The ionisation energy, electron affinity and band gap of films that contain oxygen

We report the calculated ionisation energy, electron affinity and band gap of 16 films that contain oxygen. All values come from HSE06@PBE runs in GPAW. The structures used here were obtained from an earlier relaxation with PBE.

| crystal | crystal structure | film | ionisation energy (eV) | electron affinity (eV) | band gap (eV) |
|---|---|---|---|---|---|
| Ba2SnO4(001) | I4/mmm | 6.7 Å | 4.83 | 1.235 | 3.60 |
| Zr5Se2O8(001) | – | 14 Å, Se at the surface | 6.78 | 3.771 | 3.01 |
| LaOF(110) | half-Heusler | 4.1 Å | 6.47 | 0.934 | 5.53 |
| ZnO(100) | P4_2/mnm | 8.4 Å | 7.18 | 4.388 | 2.79 |
| LaAgO2(11-20) | R-3m | 7.7 Å | 5.49 | 1.609 | 3.88 |
| GeO2(0001) | P3_121 | 9.6 Å | 9.62 | 4.529 | 5.10 |
| Na4ZrCO6(100) | C2 | 14.0 Å | 5.71 | 1.324 | 4.39 |
| AlGaO3(10-11) | R-3 | 16.3 Å | 8.43 | 4.120 | 4.31 |
| ZnCdO2(010) | Pmc2_1 | 18.2 Å | 6.87 | 5.401 | 1.47 |
| LiTaO3(11-20) | R3c | 7.8 Å | 8.20 | 3.327 | 4.87 |
| GeSnO4(010) | Cmmm | 10.0 Å | 8.54 | 6.319 | 2.22 |
| LiNbO3(11-20) | R3c | 7.8 Å | 8.34 | 3.420 | 4.92 |
| MgO(001) | rock salt | 4.3 Å | 6.56 | 1.733 | 4.83 |
| Cs2O(11-20) | R-3m | 10.7 Å | 3.21 | 1.385 | 1.82 |
| NaLaSeO(11-20) | R3m | 10.0 Å | 4.80 | 2.159 | 2.64 |
| LiBiO3(11-20) | R-3c | 10.9 Å | 8.70 | 7.614 | 1.09 |

Crystals with a larger electron affinity tend to have a higher ionisation energy as well. Compared with LaOF(110), NaLaSeO(11-20) has a larger electron affinity, 2.159 eV against 0.934 eV, and nevertheless a lower ionisation energy, 4.80 eV against 6.47 eV. The comparison of ZnCdO2(010) with AlGaO3(10-11) shows the same kind of deviation, as ZnCdO2(010) has a larger electron affinity, 5.401 eV compared with 4.120 eV, and nevertheless a lower ionisation energy, 6.87 eV compared with 8.43 eV. At the extremes of ionisation energy lie GeO2(0001), with 9.62 eV, and Cs2O(11-20), with 3.21 eV. Averaged over the 3 crystals that contain lithium, the ionisation energy is 8.41 eV. The remaining crystals average 6.50 eV.